## Calculated density and maximum zone-centre phonon frequency without LO shift of crystals that contain tantalum

The table lists the density and maximum zone-centre phonon frequency without LO shift of 9 crystals that contain tantalum, calculated with LDA in SIESTA.

| crystal | structure | density (g/cm³) | max. phonon at Γ, no LO shift (cm⁻¹) |
|---|---|---|---|
| TaNb3S8 | R3m | 5.5 | 393.0 |
| Ca2TaBiO6 | P4/mmm | 6.5 | 830.9 |
| Ta2O5 | Cmmm | 7.8 | 891.6 |
| TaO2 | CdI2 type | 9.9 | 599.7 |
| TaVN2 | P-3m1 | 11.5 | 611.2 |
| TaNbN2 | Pmm2 | 12.0 | 604.7 |
| TaCo2Ru | P4/mmm | 13.6 | 246.3 |
| Ta3Mo | P4/mmm | 16.0 | 208.4 |
| Ta3W5 | Pmmm | 19.0 | 221.6 |

As a tendency, the maximum zone-centre phonon frequency without LO shift and the density move in opposite directions. The tendency does not hold for TaVN2 and TaNb3S8. Although TaVN2 has a higher maximum zone-centre phonon frequency without LO shift, 611.2 cm⁻¹ against 393.0 cm⁻¹, its density of 11.5 g/cm³ is higher than the 5.5 g/cm³ of TaNb3S8.